## Crystals of three elements: Young's modulus and elastic constant C13

Let's start with the table. It has 13 crystals of three elements, and the Young's modulus and elastic constant C13 for each come from calculations with SevenNet-0+D3(BJ) in SevenNet.

| crystal | structure | Young's modulus (GPa) | C13 (GPa) |
|---|---|---|---|
| Ca2HN | P-3m1 | 77.3 | 17.00 |
| TiSiO4 | I4_1md | 340.8 | 202.76 |
| Th2SeN2 | I4/mmm | 72.7 | 51.52 |
| LiTaO2 | P6_3/mmc | 147.7 | 91.53 |
| Sc3AlO6 | R3 | 223.0 | 123.86 |
| Al4Se3S | P3m1 | 32.4 | 3.49 |
| GaInN2 | P3m1 | 166.1 | 97.28 |
| In4Se3S | P3m1 | 33.0 | 16.05 |
| Si6SnC7 | R3m | 267.1 | 110.06 |
| Sc3BiO6 | R3 | 157.5 | 97.65 |
| MoTeSe | P-6m2 | 49.2 | 28.69 |
| Bi3SbSe6 | R3m | 41.1 | 36.31 |
| GeSn2Se6 | P-31m | 27.3 | 9.32 |

Among these crystals, TiSiO4 has the highest Young's modulus, 340.8 GPa, while GeSn2Se6 has the lowest, 27.3 GPa. So elastic constant C13 and Young's modulus tend to rise together, and a higher elastic constant C13 generally means a higher Young's modulus. Not every crystal fits, though. Bi3SbSe6 has an elastic constant C13 of 36.31 GPa against 17.00 GPa for Ca2HN, but its Young's modulus, at 41.1 GPa, is lower than the 77.3 GPa of Ca2HN. Take the 6 crystals that contain selenium. Their mean Young's modulus is 42.6 GPa. For the remaining crystals it's 197.1 GPa.